Calculated formation energy, density and volume per atom of crystals that contain nitrogen

Table entries give the formation energy, density and volume per atom for 14 crystals that contain nitrogen. These values come from HSE06 calculations carried out in the unnamed plane-wave code. The mean atomic mass is determined by the formula and does not depend on the calculations.

| crystal | structure | mean atomic mass (u) | formation energy (eV/atom) | density (g/cm³) | volume per atom (Å³) |
|---|---|---|---|---|---|
| HfTaCN | R3m | 96.36 | -1.198 | 14.08 | 11.4 |
| Hf4CN2 | I4/mmm | 107.71 | -1.340 | 13.19 | 13.6 |
| TaWMo2N4 | Amm2 | 76.59 | -0.477 | 12.57 | 10.1 |
| Ta3Mo3CN5 | P2 | 76.06 | -0.759 | 12.23 | 10.3 |
| Ta3Mo3C5N | P2 | 75.40 | -0.349 | 11.76 | 10.6 |
| Hf3AlN | Cmcm | 115.29 | -1.012 | 11.47 | 16.7 |
| TaAlN | P4/nmm | 73.98 | -0.641 | 9.21 | 13.3 |
| InCu2N | R-3m | 63.98 | 0.677 | 7.65 | 13.9 |
| TiMoN2 | P312 | 42.96 | -1.019 | 7.44 | 9.6 |
| LaN2 | I4/mmm | 55.64 | -0.740 | 6.48 | 14.3 |
| V6CN2 | P-31m | 38.41 | -0.954 | 6.23 | 10.2 |
| ScTiN2 | R-3m | 30.21 | -1.968 | 4.94 | 10.2 |
| Y3Si5N9O | Pbcm | 30.51 | -1.659 | 4.28 | 11.8 |
| Zr2N2O | I4/mmm | 45.29 | -2.265 | 4.27 | 17.6 |

A higher density usually goes together with a higher mean atomic mass in this table. The tendency does not hold for TaWMo2N4 and Hf3AlN: TaWMo2N4 has the higher density, 12.57 g/cm³ against 11.47 g/cm³, but a lower mean atomic mass, 76.59 u against 115.29 u.

The heavier atoms of Hf3AlN would, taken alone, make it denser than TaWMo2N4. Its atoms, however, take up more room. The volume per atom is 16.7 Å³ for Hf3AlN and 10.1 Å³ for TaWMo2N4. Since density is mean atomic mass over volume per atom, this difference decides the outcome. V6CN2 and Zr2N2O likewise do not follow the tendency. With 6.23 g/cm³, V6CN2 has a higher density than Zr2N2O, which reaches 4.27 g/cm³. The mean atomic mass of V6CN2 is nonetheless lower, at 38.41 u against 45.29 u. The density of Zr2N2O is lower than that of V6CN2 despite its heavier atoms. The explanation lies in the volume per atom. For Zr2N2O it is 17.6 Å³, and for V6CN2 it is 10.2 Å³. Density is the mean atomic mass divided by this volume, so the larger volume of Zr2N2O accounts for the difference. A mean density of 12.91 g/cm³ is found for the 3 crystals that contain hafnium. The rest of the table gives a mean of 7.91 g/cm³.